Crystals that contain scandium: mean nearest-neighbour distance, formation energy, maximum zone-centre phonon frequency without LO shift and transverse speed of sound

This data set lists the mean nearest-neighbour distance, formation energy, maximum zone-centre phonon frequency without LO shift and transverse speed of sound of 12 crystals that contain scandium. All values were calculated with MACE-MPA-0 in MACE 0.3.16.

| crystal | structure | mean nearest-neighbour distance (Å) | formation energy (eV/atom) | max. phonon at Γ, no LO shift (cm⁻¹) | transverse speed of sound (km/s) |
|---|---|---|---|---|---|
| YSc3N | Pm-3m | 2.51 | −0.5394 | 228.59 | 3.03 |
| YSc4In3N8 | Pm | 2.27 | −1.0628 | 588.39 | 4.22 |
| Sc2PtIr | P4/mmm | 2.81 | −1.1331 | 282.12 | 2.04 |
| MgScSe2I | I-4m2 | 2.69 | −1.2659 | 276.68 | 1.82 |
| YScAlN3 | Pm | 2.14 | −1.4633 | 634.84 | 4.28 |
| YSc8InN10 | P-1 | 2.23 | −1.7014 | 622.82 | 5.36 |
| Sc3AlN4 | R-3m | 2.19 | −1.7418 | 683.84 | 5.94 |
| ScGaO3 | R32 | 2.01 | −2.7941 | 628.04 | 3.94 |
| MgScGaO4 | Imma | 2.03 | −2.8288 | 620.13 | 4.13 |
| Sc2TeO2 | I4/mmm | 2.33 | −2.8585 | 529.21 | 2.74 |
| Sc4HfSi2GeO14 | Cm | 1.80 | −3.2289 | 994.86 | 3.35 |
| ScTaO4 | Cmmm | 2.01 | −3.3301 | 774.46 | 3.69 |

Across the set, mean nearest-neighbour distance ranges from 1.80 Å for Sc4HfSi2GeO14 to 2.81 Å for Sc2PtIr. Crystals with a higher maximum zone-centre phonon frequency without LO shift generally have a smaller mean nearest-neighbour distance, although the pattern is not without exceptions. The trend does not hold for Sc2PtIr and YSc3N. Although Sc2PtIr has the higher maximum zone-centre phonon frequency without LO shift of the two (282.12 cm⁻¹ versus 228.59 cm⁻¹), its mean nearest-neighbour distance of 2.81 Å is larger than that of YSc3N (2.51 Å).